Table of maximum atomic spin moment and gap between filled and empty levels: gallium vacancies

For 6 gallium vacancies we calculated the maximum atomic spin moment and gap between filled and empty levels with LDA in CP2K 2026.2. The values are set out in the following table. The geometries used here are those obtained from an earlier relaxation with PBE.

| crystal | crystal structure | defect | max. spin moment of an atom (μB) | gap between filled and empty levels (eV) |
|---|---|---|---|---|
| GaS | – | Ga vacancy, sheet, cell of 35 atoms | 0.265 | 0.00 |
| GaAlP2 | P3m1 | Ga vacancy, cell of 35 atoms | 0.365 | 0.00 |
| Al3Ga2InN6 | Cm | Ga vacancy (site 1 of 2), cell of 35 atoms | 0.673 | 0.15 |
| AlGaO3 | R3c | Ga vacancy, cell of 39 atoms | 0.508 | 0.00 |
| AlGa3O6 | R3 | Ga vacancy (site 1 of 3), cell of 39 atoms | 0.500 | 0.04 |
| YGa9In2N12 | P1 | Ga vacancy (site 4 of 9), cell of 23 atoms | 0.747 | 0.25 |

A larger gap between filled and empty levels tends to go with a larger maximum atomic spin moment, although not in every case. This does not hold for every pair. The Ga vacancy in AlGa3O6 has the larger gap between filled and empty levels (0.04 eV against 0.00 eV for the Ga vacancy in AlGaO3), yet its maximum atomic spin moment is smaller: 0.500 μB against 0.508 μB.